Crystals of space group P-4m2: mean nearest-neighbour distance and band gap

The table below lists the mean nearest-neighbour distance and band gap of 11 crystals of space group P-4m2, calculated with revPBE in GPAW. The mean atomic mass is obtained from the formula of each compound and is therefore not an outcome of the calculations.

```
crystal	mean atomic mass (u)	mean nearest-neighbour distance (Å)	band gap (eV)
GeSnO4	42.56	1.94	0.6
Ge6SnPb5	132.54	2.79	0.0
GaInAs2	83.60	2.58	0.0
Si5Ge6Sn	57.91	2.47	0.4
ZrSnO4	45.66	2.05	1.8
SiC3	16.03	1.70	1.3
Cd2TeSe	107.85	2.77	0.5
GaAlN2	31.18	1.94	2.5
Si3Ge	39.22	2.40	0.5
ZrHfO4	55.62	2.08	4.3
ZrGeO4	37.98	1.96	0.9
```

The crystals ZrSnO4 and ZrHfO4 have nearly the same mean nearest-neighbour distance (2.05 Å and 2.08 Å) but clearly different values of band gap (1.8 eV and 4.3 eV). Ordering the crystals by mean nearest-neighbour distance shows that the band gap mostly runs the other way. Those with a larger mean nearest-neighbour distance usually have a smaller band gap. A counterexample is provided by ZrHfO4 and GeSnO4. The former has the larger mean nearest-neighbour distance, 2.08 Å as opposed to 1.94 Å, but the larger band gap, 4.3 eV as opposed to 0.6 eV. Averaged over the 3 crystals that contain zirconium, the band gap is 2.3 eV. The average for the other crystals is 0.7 eV.